# C-axis Drude plasma energy and density for a set of crystals of space group R-3m

In the unnamed code, we ran r2SCAN calculations on 10 crystals of space group R-3m. The table holds the resulting c-axis Drude plasma energy and density.

```
crystal  c-axis Drude plasma energy (eV)  density (g/cm³)
Ca2N                               0.886              2.2
Sr2N                               0.956              3.5
Ti2AlC                             1.991              4.0
BaSi2                              2.074              3.9
CuPt                               5.045             15.8
Sc2AsS                             5.115              4.3
LaZrN2                             5.310              7.3
Ta2W3                              5.439             18.3
GaInP2                             6.728              5.5
NiRu                               6.889             10.9
```

As a tendency, a crystal with a higher c-axis Drude plasma energy also has a higher density. GaInP2 and CuPt go against this tendency. The c-axis Drude plasma energy is 6.728 eV for GaInP2 and 5.045 eV for CuPt, so it is higher for GaInP2, but the density of GaInP2 is lower: 5.5 g/cm³ compared with 15.8 g/cm³. Comparing NiRu with Ta2W3 gives another case of this kind. Of the two, NiRu has the higher c-axis Drude plasma energy (6.889 eV, compared with 5.439 eV), yet its density (10.9 g/cm³) is lower than that of Ta2W3 (18.3 g/cm³).